The table below lists the distance to the site's neighbours, change in volume per atom and substitution energy of 9 point defects in crystals that contain nitrogen, all calculated with MACE-MPA-0 in MACE.

```
crystal     crystal structure                      defect  mean distance to neighbours (Å)  change in volume (%)  substitution energy (eV)
Y2CBrN3                  Cmmm   O-doped, cell of 28 atoms                             2.28                -1.055                    -3.766
Ti2NbN3                 P-3m1   C-doped, cell of 24 atoms                             2.12                 0.129                     1.476
Nb4N3                  I4/mmm   S-doped, cell of 35 atoms                             2.37                 2.824                     2.240
Ti2AlN               P6_3/mmc   O-doped, cell of 32 atoms                             2.12                -0.070                    -1.155
Sc2Al3InN6               P31m  Ge-doped, cell of 36 atoms                             2.40                 5.104                     4.155
Zr2CN                   P-3m1   P-doped, cell of 36 atoms                             2.49                 1.844                     0.192
YScIn2N4                 Pmmm  Hf-doped, cell of 32 atoms                             2.27                -1.322                    -0.479
ZnSiN2                  I-42d  In-doped, cell of 32 atoms                             2.16                 1.860                     1.216
MgSiN2                 Pna2_1   C-doped, cell of 32 atoms                             1.83                 0.907                     3.160
```

On the whole, the change in volume per atom goes up as the substitution energy goes up. Expect some exceptions. For C-doped Ti2NbN3 and P-doped Zr2CN the rule breaks down. The substitution energy is 1.476 eV for C-doped Ti2NbN3 and 0.192 eV for P-doped Zr2CN, while the change in volume per atom is 0.129 % for C-doped Ti2NbN3 and 1.844 % for P-doped Zr2CN, so the change in volume per atom of C-doped Ti2NbN3 is smaller. The substitution energy ranges from -3.766 eV for O-doped Y2CBrN3 up to 4.155 eV for Ge-doped Sc2Al3InN6. All defects here are neutral. Their energies refer to atoms exchanged with the pure elements.